Calculated values of shear modulus, Debye temperature and maximum zone-centre phonon frequency without LO shift for crystals that contain nickel

The shear modulus, Debye temperature and maximum zone-centre phonon frequency without LO shift shown in the table for 9 crystals that contain nickel are not measured but computed, using PBE as implemented in GPAW.

```json
[
  {"crystal": "Ni3Si", "structure": "Cu3Au type", "shear modulus (GPa)": 106.1, "elastic Debye temperature (K)": 552.39, "max. phonon at Γ, no LO shift (cm⁻¹)": 321},
  {"crystal": "Al2CoNi", "structure": "Heusler", "shear modulus (GPa)": 77.1, "elastic Debye temperature (K)": 523.14, "max. phonon at Γ, no LO shift (cm⁻¹)": 340},
  {"crystal": "AlNi", "structure": "CsCl type", "shear modulus (GPa)": 71.2, "elastic Debye temperature (K)": 504.47, "max. phonon at Γ, no LO shift (cm⁻¹)": 291},
  {"crystal": "NiSi2", "structure": "fluorite", "shear modulus (GPa)": 47.4, "elastic Debye temperature (K)": 445.92, "max. phonon at Γ, no LO shift (cm⁻¹)": 313},
  {"crystal": "Al3NiCu2", "structure": "P-3m1", "shear modulus (GPa)": 50.8, "elastic Debye temperature (K)": 424.18, "max. phonon at Γ, no LO shift (cm⁻¹)": 321},
  {"crystal": "AlNiCu2", "structure": "P2/m", "shear modulus (GPa)": 48.4, "elastic Debye temperature (K)": 375.90, "max. phonon at Γ, no LO shift (cm⁻¹)": 316},
  {"crystal": "HfNiGe", "structure": "half-Heusler", "shear modulus (GPa)": 82.7, "elastic Debye temperature (K)": 367.94, "max. phonon at Γ, no LO shift (cm⁻¹)": 240},
  {"crystal": "Hf2NiRu", "structure": "Heusler", "shear modulus (GPa)": 50.5, "elastic Debye temperature (K)": 260.48, "max. phonon at Γ, no LO shift (cm⁻¹)": 161},
  {"crystal": "NiPdBi2", "structure": "P-3m1", "shear modulus (GPa)": 29.4, "elastic Debye temperature (K)": 194.58, "max. phonon at Γ, no LO shift (cm⁻¹)": 185}
]
```

Al2CoNi stands out with a maximum zone-centre phonon frequency without LO shift of 340 cm⁻¹, the highest in the table, while the maximum zone-centre phonon frequency without LO shift of Hf2NiRu, at 161 cm⁻¹, is the lowest. On the whole, the Debye temperature and the maximum zone-centre phonon frequency without LO shift rise together: where the Debye temperature is higher, the maximum zone-centre phonon frequency without LO shift is mostly higher too, with some exceptions. AlNi and Al3NiCu2 run against this tendency. AlNi has the higher Debye temperature (504.47 K against 424.18 K), while its maximum zone-centre phonon frequency without LO shift of 291 cm⁻¹ is lower than the 321 cm⁻¹ of Al3NiCu2. If we separate out the 4 crystals that contain aluminium, their mean maximum zone-centre phonon frequency without LO shift is 317 cm⁻¹, while the others average 244 cm⁻¹.